## Gallium-doped crystals and their distance to the site's neighbours, change in volume per atom and maximum gap near the Fermi level

I ran 8 gallium-doped crystals through VASP at the PBE level. The table gives their distance to the site's neighbours, change in volume per atom and maximum gap near the Fermi level.

| crystal | crystal structure | defect | mean distance to neighbours (Å) | change in volume (%) | max. gap near the Fermi level (eV) |
|---|---|---|---|---|---|
| Be4TeO7 | F-43m | Ga-doped, cell of 48 atoms | 1.82 | 3.79 | 1.682 |
| Mg2SnO4 | Imma | Ga-doped, cell of 28 atoms | 1.95 | 1.04 | 1.972 |
| MgZn2O3 | P3m1 | Ga-doped, cell of 36 atoms | 1.92 | 0.60 | 1.008 |
| Al2InN3 | P3m1 | Ga-doped, cell of 36 atoms | 2.01 | 0.54 | 0.556 |
| TiO2 | Fd-3m | Ga-doped, cell of 24 atoms | 1.84 | 0.28 | 3.361 |
| TiSi2O6 | C222 | Ga-doped, cell of 36 atoms | 1.83 | -0.22 | 3.912 |
| SnC | wurtzite | Ga-doped, −0.75% biaxial strain in the (0001) plane, cell of 36 atoms | 2.09 | -0.38 | 0.862 |
| GeSn3O8 | Pmmm | Ga-doped, cell of 24 atoms | 2.00 | -2.01 | 0.783 |

If you sort by distance to the site's neighbours, the maximum gap near the Fermi level mostly drops as you go. A larger distance to the site's neighbours tends to mean a smaller maximum gap near the Fermi level. The trend breaks for Ga-doped TiO2 and Ga-doped Be4TeO7. Their distances to the site's neighbours are 1.84 Å and 1.82 Å, their maximum gaps near the Fermi level 3.361 eV and 1.682 eV. So Ga-doped TiO2 has the larger distance to the site's neighbours but a larger maximum gap near the Fermi level. Ga-doped Be4TeO7 and Ga-doped TiSi2O6 are close in distance to the site's neighbours (1.82 Å, 1.83 Å) but not in maximum gap near the Fermi level (1.682 eV, 3.912 eV).